### Crystals that contain lead with their computed volume per atom and minimum optical phonon frequency

The table below lists the volume per atom and minimum optical phonon frequency of 9 crystals that contain lead. All values were calculated with SevenNet-l3i5+D3(BJ) in SevenNet 0.13.0.

```
crystal,structure,volume per atom (Å³),min. optical phonon at Γ (cm⁻¹)
SnPbO2,P4mm,18.546,95.31
Si5PbC6,P3m1,11.411,66.31
Na2PbO2,P2_12_12_1,16.474,37.97
BaPbSO,R3m,24.462,21.23
Sr2SnPbF8,P4mm,16.498,-43.95
ZrSnPb2O6,Pmm2,14.470,-94.19
NaHfNbPbO6,F-43m,13.439,-139.02
BaAl2PbO6,R32,11.389,-145.55
ZrAl2PbO6,R32,10.463,-230.38
```

Crystals with a larger volume per atom tend to have a higher minimum optical phonon frequency as well, though the trend has exceptions. The trend does not hold for Sr2SnPbF8 compared with Si5PbC6. Although Sr2SnPbF8 has the larger volume per atom, 16.498 Å³ against 11.411 Å³, its minimum optical phonon frequency of −43.95 cm⁻¹ is lower than the 66.31 cm⁻¹ of Si5PbC6. The highest minimum optical phonon frequency in the table belongs to SnPbO2, at 95.31 cm⁻¹. At the other end, ZrAl2PbO6 has the lowest minimum optical phonon frequency, at −230.38 cm⁻¹. Si5PbC6 and BaAl2PbO6 are almost equal in volume per atom, at 11.411 Å³ and 11.389 Å³. In minimum optical phonon frequency they are clearly apart, at 66.31 cm⁻¹ and −145.55 cm⁻¹. The phonon frequencies below follow the usual convention, with imaginary values printed as negative numbers. Their presence means this form of the structure is not stable.